## Computed volume per atom and band gap of crystals of space group R3m

Let's look at 9 crystals of space group R3m. We use VASP with PBEsol to calculate their volume per atom and band gap, and the table sums them up. Unlike the other columns, the mean atomic mass follows from the formula rather than from the calculations.

\begin{tabular}{lrrr}
\hline
crystal & mean atomic mass (u) & volume per atom (Å³) & band gap (eV) \\
\hline
GaBP2 & 35.6 & 15.62 & 0.30 \\
Al2GaInN4 & 36.8 & 11.89 & 1.01 \\
NbSi4C5 & 26.5 & 11.05 & 0.00 \\
CoPdRu2Si8 & 49.3 & 14.39 & 0.00 \\
Al3B2As2P3 & 34.5 & 17.67 & 0.31 \\
In7As3P4 & 82.3 & 26.59 & 0.00 \\
GdYPt2Sb2 & 146.6 & 23.41 & 0.18 \\
Hf2TiNbN4 & 69.2 & 10.63 & 0.00 \\
Zn3PbS4 & 66.4 & 22.12 & 0.65 \\
\hline
\end{tabular}

Sorting by band gap doesn't sort the crystals by mean atomic mass in any clear way.